# Volume per atom and density of crystals that contain hafnium

GPAW calculations at the PBEsol+D4 level gave the volume per atom and density of 7 crystals that contain hafnium shown in the table. Unlike the other columns, the mean atomic mass is not calculated but taken from the formula.

| crystal | volume per atom (Å³) | density (g/cm³) | mean atomic mass (u) |
|---|---|---|---|
| HfC (rock salt) | 12.2 | 13.0 | 95 |
| HfB2 (P6/mmm) | 9.7 | 11.5 | 67 |
| HfPbO3 (cubic perovskite) | 13.9 | 10.4 | 87 |
| HfN (NiAs type) | 11.3 | 14.1 | 96 |
| HfC (NiAs type) | 12.2 | 13.0 | 95 |
| HfS2 (CdI2 type) | 21.1 | 6.4 | 81 |
| HfN (zinc blende) | 14.3 | 11.1 | 96 |

A higher density usually goes together with a smaller volume per atom in this table. HfC (rock salt) has a higher density than HfB2 (13.0 g/cm³ against 11.5 g/cm³), but its volume per atom is larger (12.2 Å³ against 9.7 Å³).

The higher density of HfC (rock salt) compared with HfB2 follows from its heavier atoms: the mean atomic mass is 95 u for HfC (rock salt) and 67 u for HfB2. This outweighs the larger volume per atom of HfC (rock salt). With 21.1 Å³, HfS2 has the largest volume per atom in the table, while HfB2 has the smallest, 9.7 Å³.